The effective electron mass and minimum direct gap of 11 crystals that contain nitrogen were obtained from LAK calculations performed with VASP 6.6.1 and are collected in the table. Structural relaxation had been performed with PBEsol before the calculations reported here.

```
crystal	structure	electron mass (mₑ)	minimum direct gap (eV)
Al4GaBN6	Cm	0.35	4.9
Si3Ge3N8	R3	0.36	4.1
GaAlN2	R-3m	0.34	3.9
Ge2SiN4	Cc	0.31	3.5
Al4GaInN6	Cm	0.29	3.3
Sc2AlIn2N5	R3m	0.51	2.3
Y2ScInN4	C2/m	0.40	2.0
Ge2SnN4	Pm	0.22	1.8
InAlN2	R3m	0.19	1.6
AlGaInN3	P3m1	0.19	1.5
MgSnN2	P3m1	0.12	0.4
```

A tendency is observed for the minimum direct gap to be larger where the effective electron mass is larger. A departure from this tendency is seen for Sc2AlIn2N5 and Al4GaBN6. Although the effective electron mass of Sc2AlIn2N5 (0.51 mₑ) is larger than that of Al4GaBN6 (0.35 mₑ), its minimum direct gap is smaller, at 2.3 eV against 4.9 eV. A further exception is observed for Y2ScInN4 and GaAlN2: the effective electron mass of Y2ScInN4 is larger (0.40 mₑ against 0.34 mₑ), but its minimum direct gap is smaller than that of GaAlN2 (2.0 eV against 3.9 eV). Among the crystals listed, the effective electron mass is largest for Sc2AlIn2N5, at 0.51 mₑ, and smallest for MgSnN2, at 0.12 mₑ. No conclusion on whether each of these crystals can be made is drawn from calculations of this kind. Some exist only on paper.